### A table of crystals of space group Pmc2_1 with their densities of states near the Fermi level

Calculations with LDA in SIESTA give the densities of states near the Fermi level for the 14 crystals of space group Pmc2_1 in the table below. Before these calculations, the structures were relaxed with a different method, PBE. Note the difference in origin: the mean atomic mass follows from the formula, while the other values were calculated.

| crystal | mean atomic mass (u) | DOS within 0.2 eV of the Fermi level (states/eV per atom) |
|---|---|---|
| PtIrSi2 | 110.9 | 0.15 |
| Pt2SiGe | 122.7 | 0.25 |
| NiPtSi2 | 77.5 | 0.26 |
| ScNbSi2 | 48.5 | 0.27 |
| HfTiSi2 | 70.6 | 0.28 |
| NiPdSiGe | 66.5 | 0.29 |
| Ni2SiGe | 54.5 | 0.31 |
| CoCuSi2 | 44.7 | 0.32 |
| CoIrSi2 | 76.8 | 0.35 |
| CoNiGe2 | 65.7 | 0.40 |
| TiPtSi2 | 74.8 | 0.46 |
| HfWSi2 | 104.6 | 0.61 |
| ZrWSi2 | 82.8 | 0.69 |
| VWSi2 | 72.7 | 0.90 |

For these crystals, the mean atomic mass does not rise or fall in any regular way with the density of states near the Fermi level. The mean density of states near the Fermi level is 0.73 states/eV per atom for the 3 crystals that contain tungsten and 0.30 states/eV per atom for all the others. Of all the crystals in the table, VWSi2 has the highest density of states near the Fermi level, 0.90 states/eV per atom, and PtIrSi2 the lowest, 0.15 states/eV per atom.